**Young's modulus, bulk modulus and density in crystals that contain tin**

Calculations with PET-MAD-S 1.6 in UPET give the Young's modulus, bulk modulus and density of the 16 crystals that contain tin shown in the table.

```
crystal      structure  Young's modulus (GPa)  bulk modulus (GPa)  density (g/cm³)
SiSnC2           I-42d                    317                 177              5.5
Si3GeSnC3           Pm                    140                  98              4.2
Ge2Sn2Se3S        R-3m                     78                  56              5.6
InAg5AuSn   I2_12_12_1                     47                  78             10.8
InAuPd2Sn         P3m1                     79                 107             11.0
SiSn         CsCl type                     15                  60              5.9
ZnCdSn6Te8      I4/mmm                     54                  40              6.4
Ge3Sn4C          P-43m                     80                  65              5.8
Si4Ge7Sn3          R3m                     90                  64              4.7
WGe2SnO8          Cmm2                    285                 196              7.5
Si4GeSnC2         P3m1                    150                 106              4.1
CaLa3Sn2         P-3m1                     52                  45              6.1
Zn2SnPCl3       P4/mmm                     73                  54              4.2
GeSn3F8             C2                     17                  15              4.6
Zr2PtSnS8         C2/m                     65                  44              4.5
Hf2SiSn         P2_1/m                    155                 115             10.6
```

The highest Young's modulus, 317 GPa, belongs to SiSnC2, the lowest, 15 GPa, to SiSn. Crystals with a higher bulk modulus generally have a higher Young's modulus. InAg5AuSn departs from this: its bulk modulus is higher than that of Ge2Sn2Se3S (78 GPa against 56 GPa), yet its Young's modulus is lower (47 GPa against 78 GPa). The 4 crystals that contain carbon have a mean Young's modulus of 172 GPa, the others one of 84 GPa.